# Density of states near the Fermi level and maximum shift of a host atom of point defects in crystals that contain gold

The table below lists the density of states near the Fermi level and maximum shift of a host atom of 11 point defects in crystals that contain gold. All values were calculated with PBEsol using VASP.

```
crystal     crystal structure                                                                        defect  DOS within 0.4 eV of the Fermi level (states/eV per atom)  max. shift of a host atom (Å)
ZnAu                CsCl type                                           Zn-on-Au antisite, cell of 32 atoms                                                        0.2                          0.068
AlGaAu                  I-4m2  Al-on-Ga antisite, +4.5% biaxial strain in the (001) plane, cell of 24 atoms                                                        0.3                          0.034
InAu3                    Pmmn                                    Au vacancy (site 1 of 2), cell of 31 atoms                                                        0.3                          0.127
CdAuSb           half-Heusler                                                  Sb vacancy, cell of 23 atoms                                                        0.3                          0.168
Li2Mg3Au                P-3m1                            Li-on-Mg antisite (14-fold site), cell of 36 atoms                                                        0.4                          0.134
InNi2AuBi                P3m1       Bi-on-Ni antisite (next to 3 Au, 3 Bi, 2 In and 3 Ni), cell of 30 atoms                                                        0.5                          0.424
Ni2AuSn               Heusler                                                  Au vacancy, cell of 31 atoms                                                        0.6                          0.056
Hf4Al6AgAu               C2/m                          Al vacancy (next to 4 Al and 2 Au), cell of 35 atoms                                                        0.7                          0.165
AuPt                     R-3m                                                  Au vacancy, cell of 31 atoms                                                        0.7                          0.080
Zr3Au                   Pm-3n                                           Au-on-Zr antisite, cell of 32 atoms                                                        1.0                          0.052
Ti2AuPt                P4/mmm                                           Pt-on-Ti antisite, cell of 32 atoms                                                        1.1                          0.080
```

Among the crystals in the table, the Bi-on-Ni antisite in InNi2AuBi has the largest maximum shift of a host atom (0.424 Å), and the Al-on-Ga antisite in AlGaAu has the smallest maximum shift of a host atom (0.034 Å). In this table the maximum shift of a host atom and the density of states near the Fermi level show no clear relation to each other. The Sb vacancy in CdAuSb and the Al vacancy in Hf4Al6AgAu have nearly the same maximum shift of a host atom (0.168 Å and 0.165 Å), but clearly different densities of states near the Fermi level: 0.3 states/eV per atom and 0.7 states/eV per atom.